## Computed elastic constant C33 and Debye temperature of crystals that contain strontium

Here are elastic constant C33 and Debye temperature for 7 crystals that contain strontium. The calculations used MACE-MPA-0+D3(BJ) and were carried out in MACE. The column of mean atomic mass comes from the chemical formula alone.

```
crystal,structure,C33 (GPa),mean atomic mass (u),elastic Debye temperature (K)
SrCa2S3,P-3m1,99.37,44,409.40
Sr3SeO2,P-3m1,97.86,62,314.05
SrZrO3,P4/mbm,351.68,45,561.38
Ba2SrTi3O9,P-3m1,341.86,43,627.94
Ba2SrZrTi2O9,P-3m1,299.94,46,580.59
Sr3Si6N2O12,P-3,104.84,28,468.37
Sr2HfPbO6,P4/m,304.33,66,434.90
```

A higher Debye temperature tends to go with a higher elastic constant C33. Compare Ba2SrTi3O9 with SrZrO3. The Debye temperature of Ba2SrTi3O9, 627.94 K, is higher than the 561.38 K of SrZrO3. The elastic constant C33 of Ba2SrTi3O9, 341.86 GPa, is lower than the 351.68 GPa of SrZrO3. This goes against the tendency. The Debye temperature ranges from 314.05 K for Sr3SeO2 to 627.94 K for Ba2SrTi3O9.